**Computed distance to the site's neighbours and change in volume per atom of point defects in crystals that contain carbon**

For 14 point defects in crystals that contain carbon, the distance to the site's neighbours and change in volume per atom given here were computed with r2SCAN, using VASP.

```
crystal,crystal structure,defect,mean distance to neighbours (Å),change in volume (%)
MgAl2C2,P-3m1,"Cu-doped, cell of 45 atoms",2.6620,-0.01
Sc4C3,I-43d,"Ge-doped, cell of 28 atoms",2.5105,5.33
HfC,rock salt,"N-doped, cell of 32 atoms",2.3210,-0.44
ZrHf2C2,R-3m,"N-doped, cell of 35 atoms",2.3021,-0.59
ScAlCO,R-3m,"As-doped, cell of 32 atoms",2.2989,3.83
HfTaC2,R-3m,14.3% W,2.2344,-0.59
SiC,P6_3mc,12.5% P,2.2011,7.08
Hf3W3C5,Cm,16.7% Ta,2.1990,-1.01
Ti3SiC2,P6_3/mmc,8.33% N,2.1279,-0.57
VC,rock salt,"Mo-doped, cell of 32 atoms",2.1224,1.15
TaCrAlC,P-3m1,12.5% Ti,2.1043,-0.41
TaSi3C4,P3m1,4.17% N,2.0202,-0.35
Si7SnC8,R3m,14.3% P,1.8682,-0.38
K2PtC2,P-3m1,16.7% B,1.4098,3.25
```

The distance to the site's neighbours ranges from 1.4098 Å for K2PtC2 with 16.7% B to 2.6620 Å for Cu-doped MgAl2C2. Whatever the distance to the site's neighbours, the change in volume per atom varies without any evident dependence on it in this set. Although N-doped HfC and As-doped ScAlCO are almost equal in distance to the site's neighbours (2.3210 Å and 2.2989 Å), they differ markedly in change in volume per atom (−0.44 % and 3.83 %).